Table of formation energy, elastic constant C44 and Poisson's ratio for crystals that contain tantalum

I ran PET-MAD-S 1.6 calculations in UPET 0.3.1 for 9 crystals that contain tantalum. The table gives their formation energy, elastic constant C44 and Poisson's ratio. One limit applies to the whole list. The calculations do not show whether the crystals can be made, and some are only on paper.

| crystal | structure | formation energy (eV/atom) | C44 (GPa) | Poisson's ratio |
|---|---|---|---|---|
| Sc2TaNbN4 | P-6m2 | -1.91 | 184.2 | 0.201 |
| TaNbN2 | P4/mmm | -1.06 | 24.1 | 0.373 |
| TaNbN | P31m | -1.05 | 115.4 | 0.313 |
| Ta2Nb5VN8 | P3m1 | -0.95 | 28.5 | 0.417 |
| ZrTaSi2 | R-3m | -0.44 | 110.7 | 0.326 |
| TaRuGe | P-6m2 | -0.38 | 29.1 | 0.382 |
| TaMoC2 | P4/mmm | -0.31 | 75.6 | 0.313 |
| TaMoSiC | R3m | -0.30 | 107.1 | 0.312 |
| TaVGe | P3m1 | 0.07 | 73.9 | 0.368 |

Crystals with a higher Poisson's ratio mostly have a lower elastic constant C44. It is a tendency, not a strict rule. Against this, TaNbN has a higher Poisson's ratio than TaMoSiC (0.313 against 0.312). Its elastic constant C44, 115.4 GPa, is higher than that of TaMoSiC, 107.1 GPa. The Poisson's ratio ranges from 0.201 for Sc2TaNbN4 to 0.417 for Ta2Nb5VN8.